**Calculated density and mean nearest-neighbour distance of crystals of space group Imm2**

The density and mean nearest-neighbour distance of 15 crystals of space group Imm2 were calculated with rev-vdW-DF2, using VASP, and are collected in the table. The mean atomic mass is fixed by the formula and is not an output of the calculations.

\begin{tabular}{lrrr}
\hline
crystal & mean atomic mass (u) & density (g/cm³) & mean nearest-neighbour distance (Å) \\
\hline
WSeS & 98.29 & 8.45 & 2.4566 \\
ReMo3Te8 & 124.57 & 8.16 & 2.7145 \\
Ta3NbSe8 & 105.63 & 7.89 & 2.6025 \\
AlPd3Pb2Br2 & 115.06 & 7.84 & 2.7013 \\
Pb4SeS3 & 125.49 & 7.81 & 2.7462 \\
TaW3S8 & 82.41 & 7.50 & 2.4242 \\
MoTeSe & 100.84 & 7.28 & 2.6027 \\
Nb2WMoSe8 & 91.45 & 7.15 & 2.5734 \\
Hf2SeS3 & 88.69 & 6.50 & 2.5548 \\
Sn4SeS3 & 81.25 & 5.44 & 2.6385 \\
Al3B5Sb8 & 69.32 & 4.68 & 2.3099 \\
Ge4SeS3 & 58.21 & 4.63 & 2.4225 \\
ZrSi4Ge2C3 & 38.49 & 4.31 & 2.0257 \\
InB3N4 & 25.41 & 3.70 & 1.5278 \\
AlGaB2N4 & 21.79 & 3.09 & 1.6732 \\
\hline
\end{tabular}

WSeS has the highest density in the table (8.45 g/cm³) and AlGaB2N4 the lowest (3.09 g/cm³). The mean atomic mass and the density tend to rise together. Pb4SeS3 and WSeS go against this: Pb4SeS3 has the higher mean atomic mass (125.49 u against 98.29 u), yet its density is lower (7.81 g/cm³ against 8.45 g/cm³). Although the atoms of Pb4SeS3 are heavier, it is the less dense of the two because they take up more room: 26.67 Å³ per atom against 19.32 Å³ for WSeS.

Whether each of these crystals can be made is not something such calculations reveal, and some are known only on paper.